This table contains calculated lattice parameter b, density and lattice parameter a for 8 crystals of space group Immm that contain palladium. Method: PBEsol. Code: CP2K 2026.2. Mean atomic masses are derived from the formulas, not from the calculations.

```
crystal   b (Å)  mean atomic mass (u)  density (g/cm³)   a (Å)
Sr2PdO3    3.99                    55             6.11  3.5241
PdPb2O3    4.05                    95             9.84  3.6112
Ba2PdO3    4.10                    72             6.74  3.8678
Sr2PdS3    4.64                    63             4.47  4.0278
Sr2PdSe3   4.89                    86             5.38  4.1562
Ca2MgPd2   5.90                    63             4.66  4.3354
Ca2AgPd2   5.72                    80             6.20  4.4687
Ca2CdPd2   5.85                    81             6.03  4.4696
```

- The lattice parameter a is largest for Ca2CdPd2 and smallest for Sr2PdO3, at 4.4696 Å and 3.5241 Å respectively.
- The table shows a broad positive relation between lattice parameter b and lattice parameter a: a larger lattice parameter b usually accompanies a larger lattice parameter a.
- A deviation: Ca2MgPd2 has lattice parameter b 5.90 Å and lattice parameter a 4.3354 Å, while Ca2AgPd2 has lattice parameter b 5.72 Å and lattice parameter a 4.4687 Å. Although the lattice parameter b of Ca2MgPd2 is larger, its lattice parameter a is smaller.
- The 3 crystals that contain oxygen have a mean lattice parameter a of 3.6677 Å, the remaining ones 4.2915 Å.